## Calculated band gap, density, formation energy and volume per atom of crystals that contain selenium

The calculations covered 11 crystals that contain selenium. They were done in the unnamed code with HSE06. The table records the band gap, density, formation energy and volume per atom for each.

| crystal | structure | band gap (eV) | density (g/cm³) | formation energy (eV/atom) | volume per atom (Å³) |
|---|---|---|---|---|---|
| ZnAu2SnSe3S | Cm | 0.5 | 6.9 | -0.311 | 25.318 |
| Zn3CdSe4 | Cm | 2.0 | 5.3 | -0.829 | 24.572 |
| SnSeS | P4/mbm | 0.0 | 5.3 | -0.163 | 24.120 |
| LiAl2AgSe4 | I-4 | 3.1 | 4.2 | -1.006 | 23.996 |
| GaCuSe2 | R-3m | 1.0 | 5.3 | -0.378 | 22.907 |
| CdGeSe2 | P4/mmm | 0.0 | 6.3 | -0.380 | 22.543 |
| Cu8Se3O | F-43m | 2.4 | 5.0 | -0.154 | 21.210 |
| ScAlCu2SeS3 | P1 | 2.7 | 3.7 | -1.125 | 20.713 |
| AlGaCu2SeS3 | P1 | 2.4 | 4.2 | -0.823 | 19.571 |
| Nb5Se4 | I4/m | 0.0 | 7.8 | -0.849 | 18.578 |
| Ag2SeO4 | Fddd | 2.4 | 5.5 | -0.487 | 15.340 |

The 3 crystals that contain aluminium had a mean band gap of 2.7 eV. The others averaged 1.0 eV. A higher density generally went with a smaller band gap. This was a tendency, not a strict rule. The tendency failed for ZnAu2SnSe3S and SnSeS. ZnAu2SnSe3S had a higher density (6.9 g/cm³ against 5.3 g/cm³). But its band gap of 0.5 eV was larger than the 0.0 eV of SnSeS.